Calculations with WC in SIESTA provided the band gaps of the 9 crystals that contain oxygen in the table. Atomic positions and cell parameters were taken from earlier relaxations with PBEsol. Mean atomic masses were computed from the formula of each crystal and are not results of the calculations.

| crystal | structure | mean atomic mass (u) | band gap (eV) |
|---|---|---|---|
| LaFeAsO | P4/nmm | 71.4 | 0.000 |
| Sr2ScNbO6 | Amm2 | 40.9 | 1.555 |
| TiFePb2O6 | P4/mmm | 61.4 | 0.000 |
| Ba4CoCuHg2O8 | I4/mmm | 75.1 | 0.000 |
| Sr2ZrO4 | I4/mmm | 47.2 | 3.082 |
| Sr2ZrTiO6 | Pmm2 | 41.0 | 2.491 |
| TiO2 | I4_1/amd | 26.6 | 2.045 |
| Nb3SnPb2O9 | P4/mmm | 63.7 | 0.000 |
| Al3GaO6 | Cm | 24.7 | 3.646 |

Crystals with a larger band gap tend to have a lower mean atomic mass, although not without exception. Sr2ZrO4 and Sr2ScNbO6 do not follow this trend. Sr2ZrO4 has the larger band gap (3.082 eV against 1.555 eV), but its mean atomic mass is higher (47.2 u against 40.9 u).